Calculated values of Fermi velocity and maximum atomic spin moment across crystals that contain palladium

Using PBEsol as implemented in VASP 6.6.1, we computed the Fermi velocity and maximum atomic spin moment of 6 crystals that contain palladium. The table below summarizes these values. All structures had previously been relaxed with PBE, a different method from the one used for the properties. The mean atomic mass listed here is fixed by the formula and is therefore not an outcome of the calculations.

| crystal | mean Fermi velocity (×10⁵ m/s) | max. spin moment of an atom (μB) | mean atomic mass (u) |
|---|---|---|---|
| FeNiPdIr (Pmmm) | 3.11 | 3.035 | 103.29 |
| NiPd (R-3m) | 2.75 | 0.808 | 82.56 |
| CoNiPdPt (Pmmm) | 2.65 | 1.974 | 104.78 |
| Ni2PdPt (Pmmm) | 2.45 | 0.768 | 104.72 |
| Ni3Pd (Fm-3m) | 2.16 | 0.676 | 70.62 |
| FeNiPdPt (Pmmm) | 3.15 | 3.189 | 104.01 |

As a rule, though not without exceptions, a larger maximum atomic spin moment goes along with a higher Fermi velocity in this set. The trend does not hold for CoNiPdPt and NiPd. Although the maximum atomic spin moment of CoNiPdPt, 1.974 μB, is larger than that of NiPd, 0.808 μB, its Fermi velocity is lower, at 2.65 ×10⁵ m/s against 2.75 ×10⁵ m/s.